The table lists the density of states near the Fermi level, Fermi velocity and lattice parameter a of 8 crystals with the half-Heusler structure that contain copper, calculated with LDA in GPAW. The mean atomic mass is listed for reference. It was not computed. It is fixed by the formula.

```
crystal  DOS within 0.2 eV of the Fermi level (states/eV per atom)  mean atomic mass (u)  mean Fermi velocity (×10⁵ m/s)   a (Å)
AlNiCu                                                        0.51                    50                           7.382  5.4349
AlCoCu                                                        0.80                    50                           3.128  5.4104
MgCuSn                                                        0.33                    69                          10.232  6.0757
InCuGe                                                        0.26                    84                           9.461  6.0870
AlCuIr                                                        0.43                    94                           5.099  5.5862
AlCuPt                                                        0.39                    95                           9.326  5.6411
MgCuBi                                                        0.18                    99                           8.103  6.2546
InCuAu                                                        0.38                   125                          11.209  6.1066
```

Now compare lattice parameter a and density of states near the Fermi level. Crystals with a larger lattice parameter a mostly have a lower density of states near the Fermi level. This is a tendency, not a strict rule. Not every pair follows the trend. For InCuAu the lattice parameter a is 6.1066 Å and the density of states near the Fermi level is 0.38 states/eV per atom. For MgCuSn they are 6.0757 Å and 0.33 states/eV per atom. So InCuAu has the larger lattice parameter a, but its density of states near the Fermi level is higher.